Runs in MACE 0.3.16 with MACE-MPA-0 gave the volume per atom, formation energy and elastic constant C11 of the 17 crystals that contain magnesium listed in the table. Mean atomic mass was not a result of the runs. It was worked out from each formula.

```
crystal      structure  volume per atom (Å³)  formation energy (eV/atom)  mean atomic mass (u)  C11 (GPa)
Mg2ZnHgTe4       I-42m                 34.05                     -0.6061                   103       49.0
BaMg2Sb2         P-3m1                 32.69                     -0.7678                    86       71.7
LaMg2Ge2         P-3m1                 25.44                     -0.5083                    67       87.1
Mg5Te4S            R3m                 31.97                     -0.9663                    66       63.7
SrMgCuAs2         P3m1                 23.45                     -0.6595                    65       80.3
Mg3Te2S          P-3m1                 23.61                     -0.9617                    60       83.7
MgWN2         P6_3/mmc                 10.04                     -0.7475                    59      344.9
MgZn2Cd2S5         R3m                 23.16                     -0.8424                    54       89.2
Mg4As2Te        P4/mmm                 25.34                     -0.3826                    54       86.0
Mg2Co3Ni3C2      P-4m2                 10.86                     -0.1021                    43      290.6
MgCo6Si6        P6/mmm                 11.94                     -0.4249                    42      287.6
MgZn2CdO4          R3m                 13.42                     -1.7244                    41      161.7
MgAl2PbO6       P4/mmm                 10.75                     -2.1145                    38      215.0
Mg4SiSn3N8        P3m1                 13.51                     -0.4695                    37      217.1
KYMgN2           P-4m2                 21.09                     -0.6152                    36       94.8
Mg3CdO4          P-4m2                 13.26                     -2.3300                    31      169.2
Mg4SiGeO8        F-43m                 10.14                     -2.6850                    23      271.9
```

In most cases, a crystal with a higher elastic constant C11 showed a smaller volume per atom. LaMg2Ge2 and SrMgCuAs2 were one exception. Although LaMg2Ge2 had the higher elastic constant C11 (87.1 GPa, against 80.3 GPa for SrMgCuAs2), its volume per atom of 25.44 Å³ was larger than the 23.45 Å³ of SrMgCuAs2. The comparison of Mg2Co3Ni3C2 with Mg4SiGeO8 likewise gave an exception. With 290.6 GPa, Mg2Co3Ni3C2 had the higher elastic constant C11 (271.9 GPa for Mg4SiGeO8), but its volume per atom (10.86 Å³) was larger than that of Mg4SiGeO8 (10.14 Å³).